Below are the distance to the site's neighbours and change in volume per atom of 14 point defects in crystals that contain germanium. All values come from PET-OMAD-S calculations run in UPET.

<table>
<tr><th>crystal</th><th>crystal structure</th><th>defect</th><th>mean distance to neighbours (Å)</th><th>change in volume (%)</th></tr>
<tr><td>Si5GeC4</td><td>Cm</td><td>8.33% N</td><td>1.9322</td><td>-0.249</td></tr>
<tr><td>Si5Ge7</td><td>P3m1</td><td>B-doped, cell of 36 atoms</td><td>2.0874</td><td>-2.615</td></tr>
<tr><td>Si5Ge2SnC4</td><td>P3m1</td><td>Ga-doped, cell of 36 atoms</td><td>2.1319</td><td>0.549</td></tr>
<tr><td>Ti2GeC</td><td>P6_3/mmc</td><td>12.5% Si</td><td>2.2984</td><td>3.425</td></tr>
<tr><td>Si3Ge</td><td>Amm2</td><td>Al-doped, +0.75% biaxial strain in the (11-20) plane, cell of 32 atoms</td><td>2.4121</td><td>0.241</td></tr>
<tr><td>SiGe2Pb</td><td>P-4m2</td><td>25% Ga</td><td>2.4693</td><td>-4.473</td></tr>
<tr><td>Si8GeC3</td><td>P3m1</td><td>S-doped, cell of 36 atoms</td><td>2.4954</td><td>4.098</td></tr>
<tr><td>SiGe</td><td>wurtzite</td><td>Sb-doped, cell of 36 atoms</td><td>2.5687</td><td>1.446</td></tr>
<tr><td>Ge5Sn3</td><td>Pmc2_1</td><td>10% As</td><td>2.5869</td><td>1.206</td></tr>
<tr><td>GeSn3</td><td>P2/m</td><td>8.33% Ga</td><td>2.5887</td><td>-3.022</td></tr>
<tr><td>GeSn</td><td>zinc blende</td><td>25% P</td><td>2.6272</td><td>-0.534</td></tr>
<tr><td>Pt2SiGe</td><td>Pmn2_1</td><td>25% Ga</td><td>2.6677</td><td>-0.474</td></tr>
<tr><td>CsGeBr3</td><td>R3m</td><td>Ga-doped, cell of 35 atoms</td><td>2.7767</td><td>-1.982</td></tr>
<tr><td>Ge5Te3S2</td><td>Cm</td><td>6.67% Al</td><td>2.8603</td><td>-1.167</td></tr>
</table>

Across the table, S-doped Si8GeC3 is at the top end of the change in volume per atom range with 4.098 %, and SiGe2Pb with 25% Ga is at the bottom end with -4.473 %. The data give no clear connection between change in volume per atom and distance to the site's neighbours. Crystals that contain carbon, 4 in total, average 1.956 % in change in volume per atom, compared with -1.137 % for the remaining ones.